**Crystals that contain antimony: calculated degree of spin polarisation near the Fermi level, net spin moment per atom and density of states near the Fermi level**

For 6 crystals that contain antimony, the degree of spin polarisation near the Fermi level, net spin moment per atom and density of states near the Fermi level were calculated with PBEsol using Quantum ESPRESSO and are given below. Before these calculations, all structures had been relaxed with PBE. The mean atomic mass is derived from the composition and does not depend on the calculations.

| crystal | structure | degree of spin polarisation (%) | net moment per atom (μB) | mean atomic mass (u) | DOS within 0.2 eV of the Fermi level (states/eV per atom) |
|---|---|---|---|---|---|
| Mn2SbAsO6 | R3m | 100 | 0.8 | 40.26 | 0.15 |
| LaFe2SbO6 | R3 | 99 | 0.6 | 46.84 | 0.41 |
| CaFeCoSb2 | I-4m2 | 21 | 0.4 | 79.68 | 0.95 |
| MnCoSb2As2 | Pm | 34 | 0.3 | 84.54 | 0.46 |
| FeSb2 | Pnnm | 68 | 0.3 | 99.79 | 0.90 |
| MnAuSb | half-Heusler | 32 | 1.6 | 124.56 | 0.46 |

Of the crystals listed, Mn2SbAsO6 has the highest degree of spin polarisation near the Fermi level (100 %) and CaFeCoSb2 the lowest (21 %). The degree of spin polarisation near the Fermi level and the density of states near the Fermi level tend to run in opposite directions: a higher degree of spin polarisation near the Fermi level usually comes with a lower density of states near the Fermi level. FeSb2 and MnAuSb run against this tendency. The degree of spin polarisation near the Fermi level is 68 % for FeSb2 and 32 % for MnAuSb, but the density of states near the Fermi level of FeSb2, 0.90 states/eV per atom, is higher than that of MnAuSb, 0.46 states/eV per atom.

Some of these crystals exist only on paper, and calculations of this kind do not show which of them can be made.